For 9 films that contain nitrogen, the surface energy, ionisation energy, mean nearest-neighbour distance and electron affinity were calculated with PBEsol using VASP 6.6.1, and the table gives the results.

| crystal | crystal structure | film | surface energy (J/m²) | ionisation energy (eV) | mean nearest-neighbour distance (Å) | electron affinity (eV) |
|---|---|---|---|---|---|---|
| ScAl3N4(11-20) | P3m1 | 6.4 Å | 1.86 | 5.143 | 1.8552 | 2.536 |
| ScAl2Ga3N6(10-10) | P31m | 14.5 Å | 2.08 | 5.975 | 1.8949 | 3.657 |
| AlGa2N3(11-20) | P3m1 | 4.7 Å | 2.18 | 5.484 | 1.8471 | 4.119 |
| Sc2AlN3(001) | I4/mmm | 13.0 Å | 1.06 | 3.101 | 2.0629 | 3.084 |
| GaInSbN(11-20) | R3m | 7.8 Å | 0.34 | 4.473 | 2.1385 | 4.371 |
| AlInSbN(11-20) | P3m1 | 3.9 Å | 0.25 | 5.142 | 2.0680 | 3.655 |
| Sc3AlN4(100) | I4/mmm | 6.6 Å | 1.26 | 3.657 | 2.1075 | 3.153 |
| YN(001) | rock salt | 12.1 Å | 1.13 | 3.265 | 2.3532 | 3.167 |
| LiMgN(001) | Pnma | 7.5 Å | 1.90 | 2.816 | 1.9804 | 2.660 |

In most pairs, the crystal with the larger mean nearest-neighbour distance has the lower surface energy. YN(001) and AlInSbN(11-20) run against this tendency: YN(001) has the larger mean nearest-neighbour distance (2.3532 Å against 2.0680 Å), yet its surface energy is higher, 1.13 J/m² against 0.25 J/m².

Another case runs against the trend. Sc3AlN4(100) has a larger mean nearest-neighbour distance than Sc2AlN3(001), 2.1075 Å against 2.0629 Å, but its surface energy of 1.26 J/m² is higher than the 1.06 J/m² of Sc2AlN3(001). Sc2AlN3(001) and AlInSbN(11-20) match closely in mean nearest-neighbour distance (2.0629 Å, 2.0680 Å) yet not in surface energy (1.06 J/m², 0.25 J/m²).